Below are 10 crystals of space group P4/mmm. Their mean nearest-neighbour distance and formation energy come from PBE calculations carried out in SIESTA. The mean atomic mass was obtained from the chemical formula rather than from the calculations.

```json
[
  {"crystal": "WSO6", "mean nearest-neighbour distance (Å)": 1.8044, "mean atomic mass (u)": 39.0, "formation energy (eV/atom)": -0.841},
  {"crystal": "BaZrAl2O6", "mean nearest-neighbour distance (Å)": 2.0220, "mean atomic mass (u)": 37.9, "formation energy (eV/atom)": -3.032},
  {"crystal": "Ca2ZrSnO6", "mean nearest-neighbour distance (Å)": 2.2146, "mean atomic mass (u)": 38.6, "formation energy (eV/atom)": -2.643},
  {"crystal": "Mg2ZnCdO4", "mean nearest-neighbour distance (Å)": 2.2332, "mean atomic mass (u)": 36.3, "formation energy (eV/atom)": -1.926},
  {"crystal": "BaPdO2", "mean nearest-neighbour distance (Å)": 2.2660, "mean atomic mass (u)": 68.9, "formation energy (eV/atom)": -1.645},
  {"crystal": "Ba2SrZr3O9", "mean nearest-neighbour distance (Å)": 2.2738, "mean atomic mass (u)": 52.0, "formation energy (eV/atom)": -3.410},
  {"crystal": "ZrHfN2", "mean nearest-neighbour distance (Å)": 2.2891, "mean atomic mass (u)": 74.4, "formation energy (eV/atom)": -1.936},
  {"crystal": "InNi6As", "mean nearest-neighbour distance (Å)": 2.5374, "mean atomic mass (u)": 67.7, "formation energy (eV/atom)": -0.086},
  {"crystal": "Ga2PdPt", "mean nearest-neighbour distance (Å)": 2.7188, "mean atomic mass (u)": 110.2, "formation energy (eV/atom)": -0.516},
  {"crystal": "Na3Ag2", "mean nearest-neighbour distance (Å)": 3.1508, "mean atomic mass (u)": 56.9, "formation energy (eV/atom)": 0.023}
]
```

The largest mean nearest-neighbour distance belongs to Na3Ag2, at 3.1508 Å. The smallest belongs to WSO6, at 1.8044 Å. Crystals with a higher mean atomic mass mostly have a larger mean nearest-neighbour distance as well. The tendency does not hold for WSO6 and Mg2ZnCdO4. Although WSO6 has the higher mean atomic mass, 39.0 u compared with 36.3 u, its mean nearest-neighbour distance of 1.8044 Å is smaller than the 2.2332 Å of Mg2ZnCdO4.